10 crystals of three elements were calculated with GLLB-SC in GPAW. The table gives their minimum direct gaps. Structures were relaxed beforehand with PBE+D3(BJ). The mean atomic mass is not a calculated result. It follows from the formula.

```
crystal   structure  mean atomic mass (u)  minimum direct gap (eV)
WSeS           P3m1                  98.3                     1.26
WMoS4          C2/m                  68.0                     1.94
WMoSe4         C2/m                  99.3                     1.60
Sb4Se3S3         Pm                  82.0                     1.79
Mo2TeSe3       Pmm2                  92.7                     1.22
AlH3O3       P2_1/c                  11.1                     9.44
ZrSnCl8          P2                  49.4                     4.56
AlB7N8         Cmm2                  13.4                     7.06
BiSI           Pnma                 122.6                     3.13
CaPbF4       P4/nmm                  53.9                     6.89
```

The minimum direct gap ranges from 1.22 eV for Mo2TeSe3 to 9.44 eV for AlH3O3. A higher mean atomic mass tends to go with a smaller minimum direct gap in this set. Counterexample: BiSI, mean atomic mass 122.6 u, minimum direct gap 3.13 eV, against Mo2TeSe3, mean atomic mass 92.7 u, minimum direct gap 1.22 eV. The mean atomic mass is higher for BiSI, the minimum direct gap larger. Averaged over the 4 crystals that contain selenium, the minimum direct gap is 1.47 eV. The remaining entries average 5.50 eV.